A table of lattice parameter a and minimum direct gap for crystals with the rock-salt structure

The table below lists the lattice parameter a and minimum direct gap of 7 crystals with the rock-salt structure. All values were calculated with optB88-vdW using CP2K.

| crystal | a (Å) | minimum direct gap (eV) |
|---|---|---|
| PbTe | 6.6551 | 0.882 |
| TlBr | 6.7272 | 2.187 |
| CsH | 6.3341 | 2.292 |
| CaSe | 5.9253 | 2.973 |
| LiH | 4.0121 | 3.350 |
| LiBr | 5.4841 | 5.007 |
| KF | 5.3277 | 6.265 |

The minimum direct gap ranges from 0.882 eV for PbTe to 6.265 eV for KF. The minimum direct gap and the lattice parameter a tend to move in opposite directions: where the minimum direct gap is larger, the lattice parameter a is mostly smaller. The tendency is not without exceptions. Compare TlBr with PbTe: the minimum direct gap of TlBr, 2.187 eV, is larger than the 0.882 eV of PbTe, and yet the lattice parameter a of TlBr, 6.7272 Å, is larger than that of PbTe, 6.6551 Å.